Table of density of states near the Fermi level, net spin moment per atom and work function for films that contain nickel

This table lists density of states near the Fermi level, net spin moment per atom and work function for 9 films that contain nickel. All values were calculated with r2SCAN in the unnamed plane-wave code. The input structures had been relaxed with PBE.

```
crystal	crystal structure	film	DOS within 0.2 eV of the Fermi level (states/eV per atom)	net moment per atom (μB)	work function (eV)
Fe2Ni(001)	I4/mmm	16.6 Å	0.718	2.13	4.70
FeNi(101)	P4/mmm	4.1 Å	0.903	1.91	4.84
Fe5Ni4Pt(110)	Pmmm	8.4 Å	0.722	1.82	4.92
Co2Ni(110)	–	8 Å, Ni at the surface	0.987	1.50	4.46
Mn4Al6Co5Ni5(110)	–	10 Å, Mn at the surface	0.520	1.05	4.68
Ni3Pt(110)	C2/m	8.8 Å	0.899	0.75	4.88
Ni2PdPt(110)	Pmmm	6.5 Å	0.737	0.72	4.83
Ni4Pd(10-11)	R-3m	8.9 Å	0.862	0.71	4.62
NiMoSi(110)	–	10 Å, Mo at the surface	0.755	0.39	4.93
```

The density of states near the Fermi level ranges from 0.520 states/eV per atom for Mn4Al6Co5Ni5(110) to 0.987 states/eV per atom for Co2Ni(110). In this table, work function and density of states near the Fermi level show no clear relation.